This table gives calculated values of densities of states near the Fermi level for 9 crystals that contain niobium. The calculations were done with rev-vdW-DF2 in CP2K. The crystal structures used here had already been relaxed with r2SCAN, which is a different method. The mean atomic mass in the table is not a result of the calculations. It follows directly from the chemical formula.

| crystal | DOS within 0.2 eV of the Fermi level (states/eV per atom) | mean atomic mass (u) |
|---|---|---|
| Ti9Nb (P-6m2) | 1.276 | 52.4 |
| Ti2Nb3Mo3 (Pmm2) | 1.224 | 82.8 |
| NbRh (Pmma) | 1.017 | 97.9 |
| NbPtMo2 (P4/mmm) | 1.000 | 120.0 |
| Nb4Sn3 (I4/mmm) | 0.660 | 104.0 |
| Hf3Nb3C4 (P3m1) | 0.614 | 86.2 |
| NbMoN2 (P-6m2) | 0.401 | 54.2 |
| ZrNb2N3 (I4/mmm) | 0.382 | 53.2 |
| Hf3Nb2N5 (R-3m) | 0.342 | 79.1 |

In this table, the mean atomic mass and the density of states near the Fermi level show no clear relation to each other.